**Calculated Fermi velocity, density and volume per atom of elemental crystals**

For 12 elemental crystals, the table reports the Fermi velocity, density and volume per atom. All entries come from rev-vdW-DF2 calculations that we run in VASP 6.6.1.

```
crystal  structure  mean Fermi velocity (×10⁵ m/s)  density (g/cm³)  volume per atom (Å³)
Cu             fcc                          11.083              9.0                 11.71
Cu             bcc                          10.963              9.0                 11.76
Cl          I4/mmm                          11.199              2.6                 22.49
P            P-3m1                           6.733              2.7                 19.08
Pt             fcc                           4.125             21.0                 15.40
Se            C2/m                           5.515              5.8                 22.76
Br          I4/mmm                          12.224              4.7                 28.33
Fe             bcc                           4.061              8.4                 11.06
Rb             bcc                           7.226              1.7                 85.65
Pd             hcp                           2.442             11.8                 15.00
Ge            R-3m                           7.257              5.1                 23.54
V              bcc                           3.979              6.4                 13.19
```

A larger volume per atom mostly goes with a lower density in this set. Compared with Fe, Pt has a larger volume per atom (15.40 Å³ against 11.06 Å³), yet a higher density (21.0 g/cm³ against 8.4 g/cm³), contrary to the trend.

Density is the mean atomic mass divided by the volume per atom. For Pt the mean atomic mass reaches 195.08 u, against 55.84 u for Fe, and this more than compensates for its larger volume per atom, so Pt is the denser crystal. Another exception involves P and Se. Here Se shows the larger volume per atom, 22.76 Å³ against 19.08 Å³, and nevertheless a higher density, 5.8 g/cm³ against 2.7 g/cm³ for P. Se takes up more volume per atom than P yet has the higher density. The reason is the mean atomic mass, 78.97 u for Se against 30.97 u for P, because density is this mass divided by the volume per atom. With 21.0 g/cm³, Pt reaches the highest density of the set. Rb marks the other end with 1.7 g/cm³.